The table holds calculated ionisation energy and minimum direct gap. It covers 9 films that contain oxygen. The method is HSE06, and the program is VASP. The structures used here come from an earlier relaxation with PBE.

```
crystal         crystal structure                    film  ionisation energy (eV)  minimum direct gap (eV)
KCaCO3F(11-20)              P-6m2                  10.3 Å                     7.0                     5.54
Pb2ClOF(110)                 Cmme                   5.3 Å                     6.2                     4.06
ZrSiO4(001)                I4_1/a                  10.6 Å                     8.5                     5.77
Rh2O3(0001)                  R-3c                   7.0 Å                     6.0                     1.86
Si2SeC2O7(010)                  –  8 Å, Se at the surface                     6.8                     3.69
LaCuO2(10-10)                R-3m                   6.7 Å                     5.1                     1.31
NbCuO3(100)                  C2/m                  10.2 Å                     6.3                     2.55
SiCO4(110)                 C222_1                   9.0 Å                    10.4                     6.76
SnO2(001)                  rutile                   8.1 Å                     7.6                     1.93
```

A larger minimum direct gap tends to go with a higher ionisation energy. Pb2ClOF(110) and SnO2(001) run against this tendency. The minimum direct gap of Pb2ClOF(110) is larger, at 4.06 eV against 1.93 eV. Yet its ionisation energy is lower, at 6.2 eV against 7.6 eV. The mean minimum direct gap is 5.41 eV for the 3 crystals that contain silicon. For the remaining crystals it is 2.88 eV. The minimum direct gap ranges from 1.31 eV for LaCuO2(10-10) to 6.76 eV for SiCO4(110).